# Crystals that contain sulfur and their calculated density and volume per atom

I used UPET 0.3.1 with PET-OMAD-S+D3(BJ) to calculate the density and volume per atom of 15 crystals that contain sulfur, and the table lists the results. Unlike the other columns, the mean atomic mass was not calculated but derived from the formula of each crystal.

```
crystal        structure  density (g/cm³)  volume per atom (Å³)  mean atomic mass (u)
Mg4CdS5            I-4m2             2.76                  22.3                  37.0
Ag2SO4              Fddd             5.67                  13.0                  44.5
ZnGa2S4           spinel             4.43                  17.8                  47.6
Zn7Se2S5           I-4m2             4.72                  19.5                  55.4
ZnCu2SnSeS3           P1             5.18                  19.5                  60.8
In2S3              P-3m1             5.11                  21.2                  65.2
Sr2SeS            P4/mmm             4.39                  27.1                  71.6
Zn3CdSe3S            R3m             5.40                  22.2                  72.2
InS                P-6m2             4.97                  24.5                  73.4
Cd6SeS5            P-4m2             5.15                  24.5                  76.1
Cd5Se2S3             R3m             5.36                  25.3                  81.6
WSeS               P-6m2             9.26                  17.6                  98.3
W4Se7S              P3m1             9.86                  18.5                 110.0
Bi2Sb2Te3S3           Cm             7.10                  26.7                 114.0
Bi4Sb4Te6SeS5         Pm             7.18                  26.9                 116.4
```

Of the crystals in the table, W4Se7S has the highest density (9.86 g/cm³) and Mg4CdS5 the lowest (2.76 g/cm³). Crystals with a higher density mostly have a higher mean atomic mass as well. Compared with InS, Ag2SO4 has a higher density, 5.67 g/cm³ against 4.97 g/cm³. Its mean atomic mass, however, is lower: 44.5 u for Ag2SO4 and 73.4 u for InS. The volume per atom of InS is 24.5 Å³, and that of Ag2SO4 is 13.0 Å³. This difference explains why InS is less dense than Ag2SO4 although its atoms are heavier.